**Calculated mean nearest-neighbour distance and density for crystals that contain nitrogen**

Calculations with SevenNet-l3i5 in SevenNet 0.13.0 gave the mean nearest-neighbour distance and density listed here. The table holds 17 crystals that contain nitrogen.

| crystal | structure | mean nearest-neighbour distance (Å) | density (g/cm³) |
|---|---|---|---|
| AlB5N6 | P31m | 1.600 | 3.43 |
| Y2CN2O2 | P-3m1 | 1.813 | 4.15 |
| AlGa2N3 | Cc | 1.924 | 5.08 |
| YAl5N6 | P3m1 | 1.930 | 3.61 |
| Cr2CN | P-6m2 | 2.022 | 6.39 |
| Ti3CrCN3 | Cm | 2.063 | 5.41 |
| ZrTi5N6 | C2/m | 2.108 | 5.71 |
| RuW3CN3 | P3m1 | 2.109 | 13.83 |
| HfCr3N4 | Pm-3m | 2.140 | 8.27 |
| Sn3N4 | Fd-3m | 2.147 | 7.16 |
| ScGaN2 | C2/m | 2.164 | 5.50 |
| MoN | P6_3mc | 2.168 | 8.90 |
| Sc3GaN4 | P4/mmm | 2.174 | 4.83 |
| Zr2Hf2TiN5 | R-3m | 2.233 | 9.44 |
| Hf2CN | Pm | 2.270 | 13.09 |
| ZrTaCN | P3m1 | 2.283 | 10.09 |
| Cd3PdN | Pm-3m | 2.402 | 8.71 |

Density and mean nearest-neighbour distance tend to go together. Where the density is higher, the mean nearest-neighbour distance is usually larger too. Cr2CN and Sc3GaN4 are one exception. The density of Cr2CN is higher (6.39 g/cm³ against 4.83 g/cm³). But its mean nearest-neighbour distance is smaller (2.022 Å against 2.174 Å). The mean nearest-neighbour distance ranges from 1.600 Å for AlB5N6 to 2.402 Å for Cd3PdN.